## Crystals of space group Fm-3m: electron mean free path at 300 K, product of resistivity and mean free path and lattice parameter a

The following data cover 6 crystals of space group Fm-3m. Their electron mean free path at 300 K, product of resistivity and mean free path and lattice parameter a were calculated with r2SCAN, using the unnamed code.

| crystal | electron mean free path at 300 K (nm) | resistivity × mean free path (×10⁻¹⁶ Ω m²) | a (Å) |
|---|---|---|---|
| Ta3Nb | 3 | 4.26 | 6.6090 |
| Ta3Mo | 5 | 4.99 | 6.5174 |
| TiW3 | 9 | 6.34 | 6.3197 |
| W3Mo | 16 | 8.70 | 6.3281 |
| VW3 | 23 | 9.27 | 6.2444 |
| Ta3Ru | 12 | 10.23 | 6.4296 |

Crystals with a longer electron mean free path at 300 K tend to have a larger product of resistivity and mean free path as well. The tendency does not hold for W3Mo and Ta3Ru. Here the crystal with the longer electron mean free path at 300 K, W3Mo (16 nm against 12 nm), has the smaller product of resistivity and mean free path (8.70 ×10⁻¹⁶ Ω m² against 10.23 ×10⁻¹⁶ Ω m²). At 10.23 ×10⁻¹⁶ Ω m², the product of resistivity and mean free path of Ta3Ru is the largest in the table. The product of resistivity and mean free path of Ta3Nb, at 4.26 ×10⁻¹⁶ Ω m², is the smallest.